**Calculated values: ionisation energy, band gap and electron affinity of films with (100) faces**

All values in the table were calculated with WC in SIESTA 5.4.2 and give the ionisation energy, band gap and electron affinity of 9 films with (100) faces. All crystal structures were relaxed beforehand with PBE.

| crystal | crystal structure | film | ionisation energy (eV) | band gap (eV) | electron affinity (eV) |
|---|---|---|---|---|---|
| VMnO4(100) | Pmn2_1 | 8.6 Å | 5.6 | 0.245 | 5.32 |
| Ga5Sb4As(100) | Imm2 | 6.5 Å | 4.6 | 0.196 | 4.44 |
| GaIn2As2N(100) | Imm2 | 5.9 Å | 4.8 | 0.675 | 4.15 |
| ZrHfO4(100) | P2_1 | 5.1 Å | 7.2 | 3.412 | 3.79 |
| Mg2SiSnN4(100) | I-4 | 4.7 Å | 4.3 | 0.725 | 3.58 |
| Ga4InAs5(100) | Imm2 | 4.1 Å | 5.2 | 1.608 | 3.57 |
| Al2O3(100) | C2/m | 5.8 Å | 7.1 | 4.134 | 3.00 |
| LaAlO3(100) | I4/mcm | 5.4 Å | 5.6 | 3.747 | 1.88 |
| LaClO(100) | P4/nmm | 10.3 Å | 5.6 | 4.085 | 1.48 |

Of all entries, Al2O3(100) has the largest band gap and Ga5Sb4As(100) the smallest band gap, with 4.134 eV and 0.196 eV. As a tendency, a smaller electron affinity is found together with a larger band gap. Compared with Ga5Sb4As(100), VMnO4(100) has the larger band gap (0.245 eV against 0.196 eV), yet its electron affinity is larger, at 5.32 eV against 4.44 eV.